This table contains estimated Vickers hardness and bulk modulus of 9 crystals of space group Cm. The values come from PET-OMat-S calculations run in UPET.

```
crystal       estimated Vickers hardness (GPa)  bulk modulus (GPa)
Ga3InSb3As                                3.94                  44
AlGa5Sb6                                  4.17                  44
AlIn4BAs5P                                4.64                  58
AlGa5In2As8                               4.90                  58
Al2Ga3Sb3AsP                              4.98                  54
SiGe3Sn2                                  5.14                  51
Ga4AsP3                                   6.95                  72
Ga2In3N5                                 10.75                 134
Si5SnC6                                  23.57                 188
```

Of all entries, Si5SnC6 shows the highest estimated Vickers hardness (23.57 GPa) and Ga3InSb3As the lowest (3.94 GPa). Bulk modulus and estimated Vickers hardness tend to move together here. Crystals with a higher bulk modulus mostly show a higher estimated Vickers hardness. The tendency does not hold for AlIn4BAs5P compared with SiGe3Sn2. With bulk modulus values of 58 GPa and 51 GPa, their estimated Vickers hardnesses are 4.64 GPa and 5.14 GPa, so the estimated Vickers hardness of AlIn4BAs5P is lower. The 5 crystals that contain arsenic have a mean estimated Vickers hardness of 5.08 GPa. For the others the mean is 10.91 GPa.